Point defects in crystals that contain tungsten: distance to the site's neighbours, change in volume per atom and density of states near the Fermi level

Below, the table shows the distance to the site's neighbours, change in volume per atom and density of states near the Fermi level of 15 point defects in crystals that contain tungsten, as we calculate them with r2SCAN+D3(BJ) in VASP.

```
crystal	crystal structure	defect	mean distance to neighbours (Å)	change in volume (%)	DOS within 0.4 eV of the Fermi level (states/eV per atom)
VWSe2S2	P3m1	N-doped, cell of 24 atoms	2.0033	-1.134	0.20
NbWS4	P-6m2	Re-doped, cell of 24 atoms	2.3956	-1.581	0.15
TaWSeS3	P3m1	Cl-doped, cell of 24 atoms	2.4937	-1.700	0.34
ReW2MoSe8	Pmm2	As-doped, cell of 24 atoms	2.5396	-1.559	0.31
TaW3S8	Pmm2	In-doped, cell of 24 atoms	2.5552	4.035	0.42
W2Te3S	Pm	25% Sb	2.5890	2.687	0.37
TaWTeS3	P3m1	Sb-doped, cell of 24 atoms	2.6283	3.236	0.27
W3MoTe6S2	Pm	16.7% Cl	2.6835	-2.859	0.24
WMo3Te8	Pm	Sb-doped, cell of 24 atoms	2.7419	-2.438	0.30
W3MoTe8	Pm	12.5% Br	2.7817	-0.692	0.25
WAsI	Pm	25% Nb	2.8375	2.933	0.40
WMoTe3Se	Pm	8.33% Bi	2.8653	-0.286	0.35
NbWSe2S2	P-6m2	Sb-doped, cell of 24 atoms	2.8863	2.402	0.38
TaWS4	P-6m2	25% Sb	2.8867	5.938	0.62
NbW3SeS7	P3m1	14.3% Sb	2.8934	2.920	0.34
```

As a rule, the table shows a higher density of states near the Fermi level for crystals whose change in volume per atom is larger. Compared with WMoTe3Se with 8.33% Bi, Sb-doped TaWTeS3 goes against the trend. It has a larger change in volume per atom, 3.236 % instead of −0.286 %, and still its density of states near the Fermi level of 0.27 states/eV per atom is lower than the 0.35 states/eV per atom of WMoTe3Se with 8.33% Bi. The 4 crystals that contain tantalum have a mean density of states near the Fermi level of 0.41 states/eV per atom, while the others average 0.30 states/eV per atom.